# Calculated density and volume per atom of crystals of three elements

The table lists the density and volume per atom of 13 crystals of three elements, calculated with PBE+D2 in ABINIT. The mean atomic mass requires no calculation beyond the formula itself.

| crystal | structure | density (g/cm³) | volume per atom (Å³) | mean atomic mass (u) |
|---|---|---|---|---|
| ZnCdTe2 | P-4m2 | 5.770 | 31.152 | 108.2 |
| ZnSnTe2 | P-6m2 | 5.056 | 36.073 | 109.8 |
| TiSiC2 | P3m1 | 3.559 | 11.661 | 25.0 |
| Sc4GeTe7 | P-3m1 | 5.506 | 28.790 | 95.5 |
| B2PN | P-6m2 | 2.366 | 11.684 | 16.7 |
| MgCdTe2 | P-4m2 | 4.786 | 33.993 | 98.0 |
| Na2HCl | R-3m | 1.941 | 17.634 | 20.6 |
| GaAlN2 | P3m1 | 4.659 | 11.114 | 31.2 |
| ZnSnS2 | P-6m2 | 3.878 | 26.569 | 62.1 |
| MoTeSe | P6_3mc | 7.330 | 22.845 | 100.8 |
| GaAlAs2 | P3m1 | 4.567 | 22.409 | 61.6 |
| GaAlP2 | P3m1 | 3.289 | 20.024 | 39.7 |
| Li3NbS4 | P-43m | 1.876 | 26.777 | 30.2 |

The highest density in the table belongs to MoTeSe (7.330 g/cm³), the lowest to Li3NbS4 (1.876 g/cm³). Most crystals with a higher density also show a higher mean atomic mass, although the pattern is not strict.

The tendency does not hold for B2PN and Li3NbS4. With 2.366 g/cm³ against 1.876 g/cm³, B2PN leads in density, while its mean atomic mass of 16.7 u is lower than the 30.2 u of Li3NbS4. The atoms of Li3NbS4 take up more room than those of B2PN, with 26.777 Å³ against 11.684 Å³ per atom. That is why it is less dense despite its heavier atoms, since density is mean atomic mass over volume per atom. The tendency also fails for GaAlN2 relative to ZnSnS2: despite a higher density (4.659 g/cm³ against 3.878 g/cm³), GaAlN2 shows a lower mean atomic mass, namely 31.2 u against 62.1 u. The heavier atoms of ZnSnS2 do not make it the denser crystal, because they take up more room (26.569 Å³ per atom against 11.114 Å³ for GaAlN2). Since density is mean atomic mass over volume per atom, this difference in volume decides the comparison. For the 5 crystals that contain tellurium, the mean density comes to 5.690 g/cm³. The remaining crystals average 3.267 g/cm³.